Included here are 10 crystals of space group P6_3/mmc, each with its mean nearest-neighbour distance, formation energy and density. The calculations were carried out in UPET at the PET-OMat-S level.

```
crystal  mean nearest-neighbour distance (Å)  formation energy (eV/atom)  density (g/cm³)
GaOs3                                 2.6958                       0.376            18.33
CaMg2                                 3.2548                      −0.113             1.74
NbCo3                                 2.5048                      −0.170             9.27
LiCd3                                 3.0049                      −0.193             6.99
LiZn2                                 2.6803                      −0.204             4.78
AlInSe3                               2.5873                      −0.554             5.03
SrCuSb                                2.8901                      −0.689             5.72
ZrBeSi                                2.3760                      −0.752             4.85
SrAgAs                                2.8879                      −0.786             5.85
HfPd3                                 2.8131                      −0.869            12.83
```

Within this table, mean nearest-neighbour distance and formation energy show no clear relationship. The values of formation energy span from −0.869 eV/atom (HfPd3) up to 0.376 eV/atom (GaOs3).